**Poisson's ratio and transverse speed of sound across crystals of space group I-4**

We look at 11 crystals of space group I-4. Their Poisson's ratio and transverse speed of sound were calculated with PBEsol. The code was GPAW.

\begin{tabular}{lrr}
\hline
crystal & Poisson's ratio & transverse speed of sound (km/s) \\
\hline
GaCuHg2Se4 & 0.3493 & 1.70 \\
GaCuHg2S4 & 0.3537 & 1.93 \\
SiGeSn2O8 & 0.3816 & 2.84 \\
Li2ZnSiS4 & 0.3124 & 2.85 \\
Ga4InAs5 & 0.2630 & 2.67 \\
Ga4Si2SeS & 0.2780 & 2.89 \\
Mg2SiPbP4 & 0.3155 & 2.71 \\
Al4SbAs2P & 0.2729 & 3.23 \\
NaGa2AgSe4 & 0.3870 & 1.54 \\
GaCuHg2Te4 & 0.3275 & 1.63 \\
SrMo2PbO8 & 0.3218 & 2.25 \\
\hline
\end{tabular}

Compare Poisson's ratio and transverse speed of sound. In most cases, the crystal with the higher Poisson's ratio has the lower transverse speed of sound. The tendency does not hold for SiGeSn2O8 and GaCuHg2Te4. The Poisson's ratio is 0.3816 for SiGeSn2O8 and 0.3275 for GaCuHg2Te4. The transverse speed of sound is 2.84 km/s for SiGeSn2O8 and 1.63 km/s for GaCuHg2Te4, so higher for SiGeSn2O8. Li2ZnSiS4 and Ga4InAs5 are another exception. The Poisson's ratio of Li2ZnSiS4 is higher, 0.3124 against 0.2630. Yet its transverse speed of sound is higher: 2.85 km/s against 2.67 km/s.